I calculated the refractive index at 589 nm with excitons and energy of the first bright exciton for 9 crystals that contain oxygen with G0W0+BSE, using VASP, and list the results below. Before these calculations, I relaxed all structures with HSE06. Note on the table: the mean atomic mass is taken from the formula and is not a calculated quantity.

```
crystal	mean atomic mass (u)	refractive index at 589 nm, with excitons	first bright exciton (eV)
SnSiO4 (F-43m)	35.13	1.44	6.0
SiGeO4 (P222_1)	27.45	1.57	6.4
SiGeO4 (I-4)	27.45	1.57	6.3
SiPbO4 (F-43m)	49.88	1.58	3.6
NbAlO4 (C2/m)	30.65	1.98	5.5
BaZrAl2O6 (R32)	37.85	2.12	4.4
Sc3Ga3WO12 (R3)	37.89	2.25	4.7
LiNbO3 (R3c)	29.57	2.27	5.2
KNbO3 (P4mm)	36.00	2.41	3.3
```

Of all entries, KNbO3 shows the highest refractive index at 589 nm with excitons (2.41) and SnSiO4 the lowest (1.44). I see a general tendency for the refractive index at 589 nm with excitons to decrease as the energy of the first bright exciton increases. LiNbO3 and SiPbO4 go against this: LiNbO3 has the higher energy of the first bright exciton of the two (5.2 eV against 3.6 eV), yet its refractive index at 589 nm with excitons is higher (2.27 against 1.58). Taking only the 4 crystals that contain silicon, the mean refractive index at 589 nm with excitons is 1.54, compared with 2.21 for all other entries.